Using UPET with PET-OMAD-S, we calculated the Debye temperature, elastic constant C33 and elastic constant C13 for 12 crystals that contain hafnium. The table shows what came out.

```
crystal     structure  elastic Debye temperature (K)  C33 (GPa)  C13 (GPa)
HfTiMoN3         P3m1                         427.86        314     234.38
Hf2Nb3N5         R-3m                         557.79        417     217.26
Hf2Au          I4/mmm                         204.64        158     127.76
HfNb3Si2C6       P3m1                         442.88        355     126.49
HfTiC2         P4/mmm                         611.60        532     104.97
HfAgSn          P-62m                         195.24        138     104.20
HfTi3B8        P6/mmm                         949.11        399      93.85
Hf2Be2AlSb      P-6m2                         345.78        129      88.38
ZrHf2C3        I4/mmm                         531.85        504      83.08
HfGeSe         P4/nmm                         327.80        193      70.46
Hf2SN          P4/mmm                         378.27        451      62.00
HfSnS4            I-4                         143.63         25      12.66
```

HfTi3B8 has the highest Debye temperature here, 949.11 K, while HfSnS4 has the lowest Debye temperature, 143.63 K. Crystals with a higher elastic constant C33 mostly have a higher Debye temperature as well. ZrHf2C3 and HfTi3B8 go against this. Although ZrHf2C3 has the higher elastic constant C33 of the two, 504 GPa against 399 GPa, its Debye temperature is lower, 531.85 K against 949.11 K. Among the crystals that contain titanium, 3 in all, the mean Debye temperature is 662.86 K, while the remaining crystals average 347.54 K.